## Net spin moment per atom and density of states near the Fermi level across a set of crystals of space group P4/mmm

The following table summarises calculated net spin moment per atom and density of states near the Fermi level for 9 crystals of space group P4/mmm, obtained with WC in GPAW 26.7.0. The crystal structures used here had been relaxed beforehand with PBE. The column for the mean atomic mass requires no calculation, as its values are determined by the chemical formula alone.

| crystal | net moment per atom (μB) | DOS within 0.2 eV of the Fermi level (states/eV per atom) | mean atomic mass (u) |
|---|---|---|---|
| MnFe2Ni3 | 1.459 | 1.077 | 57 |
| FeNi | 1.627 | 0.647 | 57 |
| TaFePb2O6 | 0.406 | 0.271 | 75 |
| Mn2FeNi | 1.867 | 0.994 | 56 |
| MnCu3 | 0.897 | 0.546 | 61 |
| La2AlFeO6 | 0.249 | 0.272 | 46 |
| FeCu3 | 0.659 | 0.628 | 62 |
| Al2CoRh | 0.056 | 0.354 | 54 |
| CoPt | 1.130 | 1.155 | 127 |

The net spin moment per atom ranges from 0.056 μB for Al2CoRh to 1.867 μB for Mn2FeNi. Sorting the crystals by density of states near the Fermi level reveals a general tendency for the net spin moment per atom to be larger where the density of states near the Fermi level is higher. A counterexample is provided by Al2CoRh, whose density of states near the Fermi level of 0.354 states/eV per atom is higher than the 0.271 states/eV per atom of TaFePb2O6, while its net spin moment per atom of 0.056 μB is smaller than that of TaFePb2O6, which is 0.406 μB.